Table of change in volume per atom, distance to the site's neighbours and density of states near the Fermi level for zirconium-doped crystals that contain tungsten

Here we collect the change in volume per atom, distance to the site's neighbours and density of states near the Fermi level of 8 zirconium-doped crystals that contain tungsten. The values come from calculations with r2SCAN, run in the unnamed code.

```
crystal,crystal structure,defect,change in volume (%),mean distance to neighbours (Å),DOS within 0.4 eV of the Fermi level (states/eV per atom)
W2MoSi6,Fmmm,"Zr-doped, cell of 27 atoms",2.309,2.676,0.19
W3Si5Ge,Fmm2,"Zr-doped, cell of 27 atoms",2.216,2.691,0.19
TaWMo,I4mm,"Zr-doped, cell of 27 atoms",0.703,2.993,0.44
TiW7,P2/m,"Zr-doped, cell of 32 atoms",0.945,2.788,0.46
WN,WC type,"Zr-doped, cell of 36 atoms",0.943,2.242,0.48
WMo2,CdI2 type,"Zr-doped, cell of 27 atoms",1.076,2.790,0.49
Ta4Ru3W,I4/mmm,"Zr-doped, cell of 32 atoms",0.564,2.783,0.76
Ta5W4Mo,P4/mmm,"Zr-doped, cell of 40 atoms",0.483,2.827,0.78
```

Of all crystals here, Zr-doped W2MoSi6 has the largest change in volume per atom, with 2.309 %. At the other end is Zr-doped Ta5W4Mo, with 0.483 %. Crystals with a higher density of states near the Fermi level mostly have a smaller change in volume per atom. Zr-doped WMo2 and Zr-doped TaWMo go against this trend. Zr-doped WMo2 has the higher density of states near the Fermi level of the two, 0.49 states/eV per atom against 0.44 states/eV per atom. Yet its change in volume per atom is larger: 1.076 % against 0.703 %. The mean change in volume per atom is 0.583 % for the 3 crystals that contain tantalum. It is 1.498 % for the remaining ones.